Here we look at 13 crystals of space group C2/m. Their band gap, mean nearest-neighbour distance and formation energy, given in the table, come from calculations with r2SCAN+D3(BJ)-ATM carried out in the unnamed code. The mean atomic mass is simply obtained from the formula of each crystal, not from the calculations.

| crystal | band gap (eV) | mean nearest-neighbour distance (Å) | mean atomic mass (u) | formation energy (eV/atom) |
|---|---|---|---|---|
| Cu3Au4PdSn4 | 0.0 | 2.6925 | 129.98 | -0.132 |
| CuBiCl4 | 0.8 | 2.6211 | 69.05 | -0.905 |
| Zr3Se4S2 | 0.8 | 2.6183 | 72.63 | -1.680 |
| NbBr4 | 1.1 | 2.5353 | 82.50 | -1.277 |
| CuAsCl4 | 0.4 | 2.4816 | 46.71 | -0.641 |
| Nb2PdSe2S4 | 0.0 | 2.4273 | 64.27 | -0.973 |
| Ba2TaBiO6 | 2.8 | 2.1669 | 76.06 | -2.808 |
| Na2LiRh3O6 | 1.8 | 2.1115 | 38.14 | -1.391 |
| Ti3Br2Cl4F6 | 1.2 | 2.0747 | 37.28 | -2.662 |
| YGa6InN8 | 0.2 | 2.0667 | 45.88 | -0.318 |
| Y2InCu3O6 | 2.2 | 1.9197 | 48.27 | -2.161 |
| ScIn2Cu3O6 | 1.4 | 1.9067 | 46.77 | -1.742 |
| TaAlO4 | 4.7 | 1.8600 | 45.32 | -3.214 |

- If we order the crystals by mean nearest-neighbour distance, the mean atomic mass mostly increases along the list, so a larger mean nearest-neighbour distance tends to come with a higher mean atomic mass.
- One exception is Na2LiRh3O6 compared with ScIn2Cu3O6. Its mean nearest-neighbour distance of 2.1115 Å exceeds the 1.9067 Å of ScIn2Cu3O6, while its mean atomic mass of 38.14 u is lower than the 46.77 u of ScIn2Cu3O6.
- Likewise, CuBiCl4 has a larger mean nearest-neighbour distance than NbBr4 (2.6211 Å versus 2.5353 Å), but its mean atomic mass is lower, with 69.05 u for CuBiCl4 compared with 82.50 u for NbBr4.
- The mean nearest-neighbour distance ranges from 1.8600 Å for TaAlO4 up to 2.6925 Å for Cu3Au4PdSn4.

Whether every crystal in the list can be made is not something these calculations reveal, and some of them exist only on paper.